Calculated values: density of states near the Fermi level and mean nearest-neighbour distance of crystals that contain niobium

The table lists the calculated density of states near the Fermi level and mean nearest-neighbour distance of 8 crystals that contain niobium, obtained with r2SCAN+D3(BJ)-ATM in the unnamed code. Unlike the other columns, the mean atomic mass follows directly from the formula.

| crystal | DOS within 0.2 eV of the Fermi level (states/eV per atom) | mean atomic mass (u) | mean nearest-neighbour distance (Å) |
|---|---|---|---|
| BaCaNb2O6 (P4/mmm) | 0.2 | 46 | 2.1705 |
| Sr2HfNbO6 (P4/mmm) | 0.2 | 54 | 2.1941 |
| NbO2 (P6_3/mmc) | 0.7 | 42 | 2.0695 |
| Nb2CuIr (Pmm2) | 0.8 | 110 | 2.7266 |
| HfTaNbC3 (I4mm) | 0.3 | 81 | 2.2320 |
| Zr3NbN4 (P4/mmm) | 0.3 | 53 | 2.2408 |
| NbMoSe4 (Cm) | 0.5 | 84 | 2.5474 |
| Ba2NbBiO6 (P4/mmm) | 0.1 | 67 | 2.2488 |

As a tendency, a larger mean nearest-neighbour distance is found together with a higher mean atomic mass. Against this tendency, Sr2HfNbO6 has a higher mean atomic mass than Zr3NbN4 (54 u and 53 u) and still a smaller mean nearest-neighbour distance (2.1941 Å and 2.2408 Å). Of all entries, Nb2CuIr has the largest mean nearest-neighbour distance and NbO2 the smallest mean nearest-neighbour distance, with 2.7266 Å and 2.0695 Å.